### Computed defect formation energy and maximum gap near the Fermi level of lithium interstitials

Calculations with r2SCAN in GPAW 26.7.0 supplied the defect formation energy and maximum gap near the Fermi level shown here for 7 lithium interstitials.

| crystal | crystal structure | defect | defect formation energy (eV) | max. gap near the Fermi level (eV) |
|---|---|---|---|---|
| Al2Ru | Fddd | Li interstitial, cell of 25 atoms | 4.83 | 0.3 |
| Al5GaSb6 | P3m1 | Li interstitial, cell of 37 atoms | 0.52 | 1.0 |
| LiInTe2 | I-42d | Li interstitial, cell of 33 atoms | -0.10 | 1.5 |
| LiMgAs | half-Heusler | Li interstitial, cell of 25 atoms | 1.05 | 1.6 |
| MgTe | wurtzite | Li interstitial, cell of 37 atoms | 1.04 | 2.2 |
| LiC | Immm | Li interstitial, cell of 33 atoms | 0.65 | 3.6 |
| MgH2 | Pbcn | Li interstitial, cell of 25 atoms | 1.77 | 4.2 |

Between maximum gap near the Fermi level and defect formation energy, the table shows no evident link. The defects are neutral, and their energies are for atoms exchanged with the pure elements.